# Calculated band gap, electron affinity and ionisation energy for films with (10-10) faces

Each row is one of 6 films with (10-10) faces. The columns give band gap, electron affinity and ionisation energy. Every value was calculated with PBEsol+D3, using SIESTA.

| crystal | crystal structure | film | band gap (eV) | electron affinity (eV) | ionisation energy (eV) |
|---|---|---|---|---|---|
| Zn2TeSe(10-10) | – | 7 Å, Se at the surface | 2.1 | 3.649 | 5.8 |
| ZnTe(10-10) | – | 7 Å, Te at the surface | 1.9 | 3.294 | 5.2 |
| InN(10-10) | wurtzite | 9.3 Å | 0.5 | 4.742 | 5.2 |
| SiC(10-10) | wurtzite | 5.3 Å, H-capped | 3.3 | 1.766 | 5.0 |
| InAs(10-10) | wurtzite | 3.7 Å | 1.5 | 3.462 | 5.0 |
| HgTe(10-10) | wurtzite | 12.0 Å | 0.9 | 4.064 | 5.0 |

No crystal here exceeds SiC(10-10) in band gap, at 3.3 eV. None falls below InN(10-10), at 0.5 eV. Sorting by band gap roughly reverses the order by electron affinity. The crystals with a larger band gap mostly show a smaller electron affinity. Zn2TeSe(10-10) and ZnTe(10-10) form an exception. Zn2TeSe(10-10) has a larger band gap (2.1 eV against 1.9 eV). Its electron affinity is larger all the same (3.649 eV against 3.294 eV).